**Defect formation energy and maximum shift of a host atom for a set of point defects in crystals that contain selenium**

For 8 point defects in crystals that contain selenium, the defect formation energy and maximum shift of a host atom were calculated with PET-MAD-S 1.6+D3(BJ) in UPET 0.3.1 and collected in the table below.

```
crystal,crystal structure,defect,defect formation energy (eV),max. shift of a host atom (Å)
K2Se,antifluorite,"Se interstitial, cell of 25 atoms",0.39,0.4
HfSnSe2S2,P2/m,"Se interstitial, cell of 25 atoms",1.43,1.3
CdHgSeS,P3m1,"Cd vacancy, cell of 35 atoms",3.20,0.3
WTeSe,P6_3mc,"W vacancy, cell of 23 atoms",2.48,0.2
ZrSnSe4,P-3m1,"Sn vacancy, cell of 23 atoms",3.30,1.3
Ga7InSe7S,P3m1,"Se vacancy (site 4 of 7), cell of 47 atoms",3.40,0.3
TiSn2Se3S3,P3m1,"S-on-Sn antisite (site 1 of 2), cell of 36 atoms",2.67,0.1
GeSn2Se6,C2/m,"Se vacancy (next to 2 Ge and 1 Sn), cell of 26 atoms",0.81,0.3
```

The defect formation energy ranged from 0.39 eV for the Se interstitial in K2Se to 3.40 eV for the Se vacancy in Ga7InSe7S. Knowing the defect formation energy of a crystal here gave no clear indication of its maximum shift of a host atom. The defects were neutral, and their energies are for atoms exchanged with the pure elements.